Computed minimum direct gap and effective hole mass for crystals that contain oxygen

The table below lists the minimum direct gap and effective hole mass of 9 crystals that contain oxygen, which I calculated with PBE in VASP 6.6.1. The crystal structures had been relaxed with LDA before these calculations. The mean atomic mass follows from the formula alone and is not a result of the calculations.

```
crystal,structure,minimum direct gap (eV),hole mass (mₑ),mean atomic mass (u)
TiSiO4,Cmmm,1.123,1.77,23
NbAlPb2O6,Pmm2,1.361,0.46,63
TaSn2BiO6,I4/m,1.735,0.46,72
TaPb2BiO6,I4/m,1.800,0.45,90
Ca2TaBiO6,I4/m,2.415,0.47,57
TaNbO5,Pmc2_1,2.775,5.09,51
SiSnCO6,P2,2.965,2.30,28
Ca3W2O9,R-3c,3.285,5.14,45
Sc2AlInO6,R3,3.856,1.83,33
```

Looking at the effective hole masses and mean atomic masses together, a larger effective hole mass is mostly accompanied by a lower mean atomic mass. For TaNbO5 and TiSiO4, the trend is reversed: TaNbO5 has the larger effective hole mass of the two (5.09 mₑ and 1.77 mₑ), but the mean atomic mass of TaNbO5 (51 u) is higher than that of TiSiO4 (23 u). Another exception concerns Ca3W2O9 and SiSnCO6. Although the effective hole mass of Ca3W2O9 is larger (5.14 mₑ compared with 2.30 mₑ), its mean atomic mass (45 u) is higher than that of SiSnCO6 (28 u). In this set, the effective hole mass is largest for Ca3W2O9 and smallest for TaPb2BiO6. Of the crystals in the table, 3 contain bismuth. Their mean effective hole mass is 0.46 mₑ, while that of the others is 2.77 mₑ.